A table of gap between filled and empty levels, maximum shift of a host atom and defect formation energy for point defects in crystals that contain boron

Here we look at 10 point defects in crystals that contain boron. For each one, PBEsol calculations in VASP gave the gap between filled and empty levels, maximum shift of a host atom and defect formation energy shown in the table.

| crystal | crystal structure | defect | gap between filled and empty levels (eV) | max. shift of a host atom (Å) | defect formation energy (eV) |
|---|---|---|---|---|---|
| B2PN | R3m | N vacancy, cell of 27 atoms | 0.0 | 1.7 | 2.180 |
| CsRbB2C14 | Imm2 | B interstitial, cell of 37 atoms | 0.0 | 0.7 | 5.806 |
| LiBO2 | I-42d | O interstitial, cell of 33 atoms | 5.4 | 0.7 | 2.799 |
| BN | wurtzite | O interstitial, cell of 37 atoms | 3.9 | 0.6 | 6.182 |
| Cu4BN2Cl | P4/mmm | Cl-on-N antisite, cell of 32 atoms | 0.0 | 0.6 | 2.083 |
| Ga3B2As5 | R3m | B-on-As antisite (site 4 of 5), cell of 30 atoms | 0.0 | 0.3 | 3.098 |
| SiB3 | Imma | Si vacancy (site 2 of 2), cell of 31 atoms | 0.4 | 0.2 | 3.228 |
| Al2In2BAs5 | Cm | As-on-Al antisite (site 2 of 2), cell of 30 atoms | 0.1 | 0.2 | 2.101 |
| Al2B3N5 | R3m | Al vacancy (site 2 of 2), cell of 39 atoms | 0.0 | 0.1 | 7.396 |
| Al2GaB3N6 | P31m | Ga-on-Al antisite, cell of 36 atoms | 3.8 | 0.0 | 1.924 |

The gap between filled and empty levels does not follow the maximum shift of a host atom in any clear way here. All defects here are neutral. Their energies assume that atoms are exchanged with the pure elements.